### Results for point defects in crystals that contain germanium: change in volume per atom, distance to the site's neighbours and maximum gap near the Fermi level

Here are 21 point defects in crystals that contain germanium with their change in volume per atom, distance to the site's neighbours and maximum gap near the Fermi level, calculated with r2SCAN using GPAW 26.7.0.

```
crystal,crystal structure,defect,change in volume (%),mean distance to neighbours (Å),max. gap near the Fermi level (eV)
Ge3N4,Fd-3m,6.25% Cl,5.9,2.486,0.2
SiGe3,P3m1,"Sb-doped, cell of 36 atoms",1.6,2.611,0.2
SiGe7,P3m1,3.57% Ga,0.0,2.427,0.2
Ru4Si3Ge,R3,"As-doped, cell of 32 atoms",0.4,2.764,0.2
SiGe,zinc blende,12.5% In,3.6,2.539,0.3
SiGe9,I-4,"P-doped, cell of 40 atoms",1.0,2.426,0.4
SiGe2Sn,I-42d,"Sb-doped, cell of 32 atoms",2.1,2.717,0.5
Si3Ge5,P3m1,"Al-doped, cell of 32 atoms",0.3,2.436,0.5
Si7Ge,P-43m,"P-doped, cell of 32 atoms",-1.2,2.343,0.5
GeTe,R3m,"Na-doped, cell of 32 atoms",-0.3,3.107,0.6
Si5Ge7,C2,20% Ga,1.6,2.431,0.6
Be2SiGeAs4,I-4,"S-doped, cell of 32 atoms",-0.4,2.314,0.6
Si3Ge,P-4m2,"As-doped, cell of 32 atoms",0.0,2.435,0.7
Si4Ge3,Cm,6.25% P,-0.5,2.399,0.7
GeC,P3m1,20% Sb,16.9,2.434,0.7
ZnGeP2,I-42d,25% Au,1.1,2.404,1.0
GeSn3O8,Immm,"Cl-doped, cell of 24 atoms",8.0,2.394,1.2
Si4GeC5,Imm2,12.5% B,-3.3,1.743,1.4
SiGeSnN4,Imma,"Sb-doped, cell of 28 atoms",3.2,2.085,2.1
HfGeO4,Cmmm,"25% F, −0.8% biaxial strain in the (010) plane",-0.3,2.075,2.6
Si3Ge3N8,P-6,12.5% O,3.6,1.932,2.7
```

On the whole, the distance to the site's neighbours falls as the maximum gap near the Fermi level rises in this table. Compare Na-doped GeTe with SiGe7 with 3.57% Ga. The maximum gap near the Fermi level of Na-doped GeTe is larger (0.6 eV against 0.2 eV), and still its distance to the site's neighbours of 3.107 Å is larger than that of SiGe7 with 3.57% Ga, which is 2.427 Å. Na-doped GeTe has the largest distance to the site's neighbours in the table, at 3.107 Å, and Si4GeC5 with 12.5% B the smallest, at 1.743 Å.